The table lists the band gap and volume per atom of 15 crystals that contain sodium, calculated with PBE in GPAW 26.7.0. Values of the mean atomic mass were taken from the formula of each crystal rather than from the calculations.

| crystal | band gap (eV) | volume per atom (Å³) | mean atomic mass (u) |
|---|---|---|---|
| NaPb3 (Cu3Au type) | 0.000 | 30.142 | 161.15 |
| NaMnBi (P4/nmm) | 0.389 | 25.682 | 95.64 |
| NaAgBi2P4Se12 (P1) | 1.709 | 28.168 | 81.02 |
| NaIn (Fd-3m) | 0.000 | 25.666 | 68.91 |
| Na3CaLuSe4 (P-43m) | 2.295 | 30.679 | 66.66 |
| Na3CaLaSe4 (P-43m) | 2.458 | 33.325 | 62.65 |
| NaZn3Al (P6/mmm) | 0.000 | 18.290 | 49.22 |
| CsNaF2 (R-3m) | 5.478 | 20.113 | 48.47 |
| NaMn2InS4 (I-42m) | 1.556 | 23.806 | 46.99 |
| NaCdO2 (P4/mmm) | 0.000 | 12.656 | 41.85 |
| NaLi2AgS2 (P-4m2) | 1.589 | 18.938 | 34.81 |
| Na2ZnHgH6 (Fm-3m) | 0.000 | 11.403 | 31.80 |
| KNaBr2F8 (I422) | 3.008 | 17.164 | 31.16 |
| NaCuF2 (P4/mmm) | 0.000 | 12.439 | 31.13 |
| NaNbAl2O6 (P4mm) | 0.216 | 12.787 | 26.59 |

The largest volume per atom in the table was found for Na3CaLaSe4, at 33.325 Å³, and the smallest for Na2ZnHgH6, at 11.403 Å³. A higher mean atomic mass was, as a rule, accompanied by a larger volume per atom. The tendency did not hold for NaMnBi compared with Na3CaLaSe4: with a higher mean atomic mass (95.64 u against 62.65 u), NaMnBi had a smaller volume per atom, 25.682 Å³ against 33.325 Å³. Na2ZnHgH6 and NaNbAl2O6 formed a further exception: the mean atomic mass of Na2ZnHgH6 was higher (31.80 u against 26.59 u), whereas its volume per atom was smaller (11.403 Å³ against 12.787 Å³).

As is typical for PBE, the calculated volumes were expected to be slightly too large and the densities correspondingly slightly too low.